### Films that contain gallium compared by band gap and electron affinity

LDA calculations in CP2K gave the band gap and electron affinity listed here for 9 films that contain gallium. Each structure was first relaxed with PBE.

```json
[
  {"crystal": "Al2Ga3Sb3As2(11-20)", "crystal structure": "R3m", "film": "6.4 Å", "band gap (eV)": 0.2, "electron affinity (eV)": 4.83},
  {"crystal": "Al2Ga2AsP3(11-20)", "crystal structure": "R3m", "film": "9.8 Å", "band gap (eV)": 0.9, "electron affinity (eV)": 4.60},
  {"crystal": "Al3Ga2InSb6(100)", "crystal structure": "C2", "film": "13.3 Å", "band gap (eV)": 0.7, "electron affinity (eV)": 4.15},
  {"crystal": "Al2Ga2SbAs3(11-20)", "crystal structure": "R3m", "film": "8.3 Å", "band gap (eV)": 1.0, "electron affinity (eV)": 4.13},
  {"crystal": "Al2Ga3As5(100)", "crystal structure": "Imm2", "film": "8.1 Å", "band gap (eV)": 1.1, "electron affinity (eV)": 4.09},
  {"crystal": "Al2GaIn2As5(11-20)", "crystal structure": "R3m", "film": "8.4 Å", "band gap (eV)": 1.1, "electron affinity (eV)": 4.08},
  {"crystal": "AlGaPN(11-20)", "crystal structure": "P3m1", "film": "7.0 Å", "band gap (eV)": 1.4, "electron affinity (eV)": 4.02},
  {"crystal": "Al2Ga2InSb5(11-20)", "crystal structure": "R3m", "film": "4.5 Å", "band gap (eV)": 1.1, "electron affinity (eV)": 4.01},
  {"crystal": "Ga5As3P2(11-20)", "crystal structure": "R3m", "film": "4.0 Å", "band gap (eV)": 1.6, "electron affinity (eV)": 3.85}
]
```

In most pairs of crystals, the one with the larger electron affinity has the smaller band gap. Al2Ga2AsP3(11-20) goes against this: its electron affinity is larger than that of Al3Ga2InSb6(100) (4.60 eV against 4.15 eV), yet its band gap is larger (0.9 eV against 0.7 eV).